**Worked example: mean nearest-neighbour distance and maximum zone-centre phonon frequency without LO shift of crystals of space group Cm**

Consider the following 9 crystals of space group Cm. Their mean nearest-neighbour distance and maximum zone-centre phonon frequency without LO shift were calculated using MACE at the MACE-MPA-0 level, and the results are given in the table. The mean atomic mass is not a result of the calculations. It follows directly from the chemical formula.

```
crystal	mean nearest-neighbour distance (Å)	max. phonon at Γ, no LO shift (cm⁻¹)	mean atomic mass (u)
Sc2InBN4	1.841	877.87	33.95
LuAl2GaO6	1.862	775.75	39.47
Ga5InAs2N4	2.075	469.37	55.78
In4TeSe2S	2.822	284.64	97.11
AlGaIn3Sb5	2.739	287.32	105.00
MgZnSi2O6	1.774	975.55	24.18
Li2GeSe3	2.383	450.67	53.90
AlGa2BN4	1.752	773.75	29.16
Al4As3P	2.428	389.03	45.46
```

At one end of the range of maximum zone-centre phonon frequencies without LO shift stands MgZnSi2O6, with 975.55 cm⁻¹. At the other end is In4TeSe2S, with 284.64 cm⁻¹. As a general tendency, where the mean nearest-neighbour distance is larger, the maximum zone-centre phonon frequency without LO shift is lower. This does not hold for every pair. Although the mean nearest-neighbour distance of Sc2InBN4 (1.841 Å) is larger than that of AlGa2BN4 (1.752 Å), the maximum zone-centre phonon frequency without LO shift of Sc2InBN4 is higher: 877.87 cm⁻¹ against 773.75 cm⁻¹.